**The minimum direct gap, density and volume per atom of crystals that contain aluminium**

Using CP2K with LDA, the minimum direct gap, density and volume per atom were computed for 10 crystals that contain aluminium. The table below summarises the results. The mean atomic mass was determined from the chemical formula and not from the calculations.

| crystal | minimum direct gap (eV) | mean atomic mass (u) | density (g/cm³) | volume per atom (Å³) |
|---|---|---|---|---|
| AlInSbP (R3m) | 0.2 | 73.63 | 4.630 | 26.410 |
| ZrAl2PbO6 (I-42m) | 2.8 | 44.84 | 7.462 | 9.979 |
| Al3GaAs3P (R3m) | 1.4 | 50.80 | 3.888 | 21.697 |
| AlGa5N6 (P-6m2) | 1.9 | 38.30 | 4.957 | 12.832 |
| AlB3N4 (P3m1) | 5.1 | 14.43 | 3.516 | 6.815 |
| AlSbO3 (P4mm) | 1.8 | 39.35 | 5.877 | 11.118 |
| AlBN2 (Pmc2_1) | 4.9 | 16.45 | 3.488 | 7.833 |
| Al2GaBAs4 (Cm) | 0.3 | 54.27 | 4.537 | 19.863 |
| Al3Ga2As2P3 (Cm) | 1.7 | 46.32 | 3.693 | 20.826 |
| AlGa4In3P8 (Pm) | 0.8 | 56.13 | 4.313 | 21.612 |

The largest minimum direct gap in the table was that of AlB3N4 (5.1 eV), and the smallest was that of AlInSbP (0.2 eV). A lower mean atomic mass was usually found in the crystals whose minimum direct gap was larger. One exception was ZrAl2PbO6, whose minimum direct gap of 2.8 eV was larger than the 1.9 eV of AlGa5N6, while its mean atomic mass, 44.84 u, was higher than that of AlGa5N6, 38.30 u. Splitting the table gave a mean minimum direct gap of 4.0 eV for the 3 crystals that contain nitrogen and of 1.3 eV for the others. These calculations did not show whether all of the crystals could actually be made, and some of them existed only on paper.